### Density and volume per atom of crystals of space group P6_3/mmc

In the table, 13 crystals of space group P6_3/mmc are given with their density and volume per atom, which were obtained from CHGNet 0.3.0 calculations in the chgnet package.

| crystal | density (g/cm³) | volume per atom (Å³) |
|---|---|---|
| K3Sb | 2.3 | 43.91 |
| CsCuCl3 | 3.6 | 27.87 |
| RbFeCl3 | 3.2 | 25.60 |
| Mg3Cd | 3.5 | 22.03 |
| AlAgS2 | 4.1 | 19.93 |
| Ag | 10.0 | 17.99 |
| ZrC | 5.5 | 15.50 |
| InCuO2 | 6.2 | 14.14 |
| CuScO2 | 4.5 | 13.03 |
| GaCuO2 | 6.0 | 11.38 |
| AlCuO2 | 5.0 | 10.21 |
| Fe | 9.1 | 10.20 |
| CrMoN2 | 8.0 | 9.12 |

Among the listed crystals, the volume per atom is largest for K3Sb, at 43.91 Å³, and smallest for CrMoN2, at 9.12 Å³. Density and volume per atom tend to run in opposite directions: where the density is higher, the volume per atom is mostly smaller. Ag and AlCuO2 go against this. Although the density of Ag (10.0 g/cm³) is higher than that of AlCuO2 (5.0 g/cm³), a larger volume per atom is obtained for Ag: 17.99 Å³ against 10.21 Å³. The higher density of Ag compared with AlCuO2 comes from its heavier atoms: 107.87 u on average, against 30.63 u. Its volume per atom is larger, but density is the mean atomic mass over the volume per atom, and here the difference in mass dominates. The 4 crystals that contain oxygen have a mean volume per atom of 12.19 Å³, the others one of 21.35 Å³.